**Results for films with (10-10) faces: electron affinity and ionisation energy**

For 16 films with (10-10) faces, we calculated the electron affinity and ionisation energy with PBE, using GPAW. The results are collected in the table.

```
crystal,crystal structure,film,electron affinity (eV),ionisation energy (eV)
InSb(10-10),wurtzite,16.1 Å,4.24,4.53
MgO(10-10),wurtzite,8.6 Å,2.62,5.43
PbS(10-10),P6_3mc,3.6 Å,3.41,4.24
CsTlI2(10-10),P-3m1,18.0 Å,2.69,5.53
Si3Sn(10-10),P-3m1,"3.5 Å, H-capped",3.56,4.70
BP(10-10),wurtzite,8.3 Å,4.44,5.15
ZnHgSe2(10-10),P6_3mc,3.7 Å,4.36,5.45
CuCl(10-10),wurtzite,9.9 Å,4.19,5.44
InAs(10-10),wurtzite,15.1 Å,4.51,4.85
ScInS3(10-10),P6_3/mmc,3.6 Å,5.50,6.24
Zn3Se2O(10-10),–,"10 Å, O at the surface",4.55,5.47
AlN(10-10),wurtzite,10.9 Å,3.01,5.63
AlGa5N6(10-10),P31m,4.8 Å,4.26,5.55
RbMnBr3(10-10),P6_3/mmc,19.8 Å,3.45,4.64
GaAlN2(10-10),R-3m,3.4 Å,4.94,5.17
Zn3S2O(10-10),–,"10 Å, O at the surface",4.08,5.68
```

The ionisation energy ranges from 4.24 eV for PbS(10-10) to 6.24 eV for ScInS3(10-10). If you sort the crystals by electron affinity, the ionisation energy column shows no clear pattern. The electron affinity is practically the same for InSb(10-10) (4.24 eV) and for CuCl(10-10) (4.19 eV). Even so, the ionisation energy of InSb(10-10) is 4.53 eV and that of CuCl(10-10) is 5.44 eV.